For 10 crystals of four elements, the densities of states near the Fermi level were calculated in Quantum ESPRESSO at the LDA level and are listed below. Mean atomic masses were derived from the formulas, not obtained from the calculations.

```
crystal      structure  mean atomic mass (u)  DOS within 0.2 eV of the Fermi level (states/eV per atom)
Mn6ZnInN2       P4/mmm                  53.8                                                      0.887
YMg2SbC         P4/mmm                  54.3                                                      0.120
Al2Ga3As2N3        R3m                  45.5                                                      0.186
Ba2TiNbO6       P4/mmm                  51.1                                                      0.211
Sr2NbSnO6       P4/mmm                  48.3                                                      0.406
HfVW2N2           P4mm                 104.2                                                      0.422
GaSiGeO6            P2                  29.6                                                      0.874
Ni2PdPtSi4          Pm                  66.4                                                      0.317
GaInSbAs          P3m1                  95.3                                                      0.120
AlIn2AsP2        P-3m1                  65.6                                                      0.438
```

Density of states near the Fermi level and mean atomic mass do not appear to be related in any clear way here.